For 11 crystals that contain oxygen, the minimum direct gaps were computed with VASP 6.6.1 using N12-SX. The values are collected in the table below. The structures used here are those obtained from a preceding relaxation with r2SCAN. As for the mean atomic mass, it follows from the formula alone and is not a product of the calculations.

| crystal | structure | mean atomic mass (u) | minimum direct gap (eV) |
|---|---|---|---|
| CaAlBiO | P6_3mc | 73 | 1.600 |
| CaAlAsO | P6_3mc | 39 | 3.514 |
| MgHfO3 | R-3 | 50 | 6.927 |
| CaAlSbO | P6_3mc | 51 | 2.184 |
| TaNbIn2O8 | P2 | 53 | 5.307 |
| MgZn4O5 | I-4m2 | 37 | 2.938 |
| TeSeO6 | R-3 | 38 | 2.710 |
| HfCdO3 | R-3 | 68 | 4.942 |
| HfZnO3 | R-3 | 58 | 6.214 |
| MgO | CsCl type | 20 | 5.711 |
| CaAlPO | P6_3mc | 29 | 4.063 |

Across these crystals, mean atomic mass and minimum direct gap appear to vary independently of one another. The largest minimum direct gap in the table, 6.927 eV, belongs to MgHfO3, whereas CaAlBiO has the smallest, 1.600 eV. Splitting the table, one finds a mean minimum direct gap of 6.028 eV among the 3 crystals that contain hafnium and of 3.503 eV among the others.